# Table of density, density of states near the Fermi level and formation energy for crystals of space group Imm2

I calculated the density, density of states near the Fermi level and formation energy of 18 crystals of space group Imm2 with PBE, using Quantum ESPRESSO, and put the results in the table below.

```
crystal      density (g/cm³)  DOS within 0.2 eV of the Fermi level (states/eV per atom)  formation energy (eV/atom)
TiNbMo2                  8.4                                                        0.9                     -0.1253
Hf2MoCN2                11.8                                                        0.4                     -1.0752
SiGe8C                   4.9                                                        0.1                      0.2672
ZrHf2Nb2N5              10.2                                                        0.4                     -1.4454
HfTiTaN3                11.6                                                        0.4                     -1.4598
Hf2CoNi2Si4              7.6                                                        0.7                     -0.3009
Hf2CoPt2Si4              9.9                                                        0.5                     -0.4596
MnCrSe2                  5.9                                                        0.5                     -0.3423
HfNb3N4                  9.7                                                        0.4                     -1.2665
Nb2AsP                   7.2                                                        0.2                     -0.8576
TiTaN2                  10.3                                                        0.7                     -1.2817
CaZrSi2Sb2               4.9                                                        0.6                     -0.1773
GeSn3Pb2                 6.3                                                        0.2                      0.1468
ZrHf4C2N3               11.9                                                        0.2                     -1.4962
ZrHf3N4                 12.0                                                        0.3                     -1.7046
HfMoN2                  11.4                                                        0.4                     -0.9223
Al2CoPt2                11.9                                                        0.7                     -0.4854
Ge2Pb5C3                 8.4                                                        0.2                      1.0434
```

Crystals with a higher density mostly have a lower formation energy, though not in every case. I'd point to Al2CoPt2 and ZrHf2Nb2N5 as one exception. The density is 11.9 g/cm³ for Al2CoPt2 and 10.2 g/cm³ for ZrHf2Nb2N5, while the formation energy is -0.4854 eV/atom for Al2CoPt2 and -1.4454 eV/atom for ZrHf2Nb2N5, so the formation energy of Al2CoPt2 is higher despite its higher density. ZrHf3N4 and Al2CoPt2 are a good example that a similar density doesn't mean a similar formation energy. The density values are 12.0 g/cm³ and 11.9 g/cm³, the formation energy values -1.7046 eV/atom and -0.4854 eV/atom.